## Results for crystals of two elements: static permittivity, minimum direct gap, mean nearest-neighbour distance and refractive index

The table lists the static permittivity, minimum direct gap, mean nearest-neighbour distance and refractive index of 12 crystals of two elements, calculated with PBEsol in VASP 6.6.1.

```
crystal    structure  static relative permittivity  minimum direct gap (eV)  mean nearest-neighbour distance (Å)  long-wavelength refractive index
SiO2        I4_1/amd                           8.9                      6.7                                 1.77                               1.8
SrO         P6_3/mmc                          10.1                      2.6                                 2.45                               1.9
BaS      zinc blende                           6.6                      3.4                                 3.00                               1.9
CsH        CsCl type                          13.7                      2.5                                 3.23                               2.0
Ta2O5           Pbam                          12.5                      2.9                                 1.86                               2.0
ZrO2            C2/m                          15.2                      4.6                                 2.00                               2.1
AlN         wurtzite                           8.6                      4.1                                 1.89                               2.1
Ge3N4          I-43d                          12.3                      1.9                                 1.85                               2.4
AgBr       rock salt                          13.5                      2.6                                 2.84                               2.5
ScAs     zinc blende                          13.0                      1.5                                 2.62                               3.0
AlAs        wurtzite                          11.5                      1.7                                 2.46                               3.1
GaP      zinc blende                          12.7                      1.8                                 2.35                               3.3
```

In most cases, where the refractive index is higher, the minimum direct gap is smaller. ZrO2 and SrO depart from this pattern. The refractive index is higher for ZrO2 (2.1) than for SrO (1.9), yet the minimum direct gap of ZrO2, at 4.6 eV, is larger than the 2.6 eV found for SrO. AlN and CsH form a second exception: AlN has the higher refractive index (2.1 against 2.0), yet its minimum direct gap is larger (4.1 eV against 2.5 eV). Of the crystals in the table, SiO2 has the largest minimum direct gap, 6.7 eV, and ScAs the smallest minimum direct gap, 1.5 eV.